For 10 films with (100) faces we calculated the electron affinity, mean nearest-neighbour distance and ionisation energy with r2SCAN, using VASP 6.6.1. The results are collected in the table below.

```
crystal         crystal structure    film  electron affinity (eV)  mean nearest-neighbour distance (Å)  ionisation energy (eV)
CO2(100)                 P4_12_12   8.1 Å                     3.4                                 1.31                    8.72
HfSiO4(100)               P-42_1m   4.5 Å                     2.9                                 1.68                    8.51
PbO2(100)                  rutile  12.5 Å                     7.5                                 2.15                    7.89
BaClF(100)                 P4/nmm   4.3 Å                     1.2                                 2.71                    7.50
LaTi2TaO8(100)              I-4m2  10.6 Å                     3.9                                 1.87                    6.99
Sr2TiSnO6(100)               I4/m   8.4 Å                     3.5                                 2.04                    6.45
In5Sb3P2(100)                Imm2   4.4 Å                     3.6                                 2.59                    5.22
HfO2(100)                P4_2/nmc   5.3 Å                     1.8                                 2.06                    4.92
AlGa2Sb3(100)               I-4m2   8.8 Å                     4.0                                 2.65                    4.88
CdSb2(100)                 Pna2_1  22.7 Å                     3.6                                 2.81                    4.59
```

In this table, electron affinity and ionisation energy show no clear relation to each other. Of the crystals listed, PbO2(100) has the largest electron affinity (7.5 eV) and BaClF(100) has the smallest electron affinity (1.2 eV).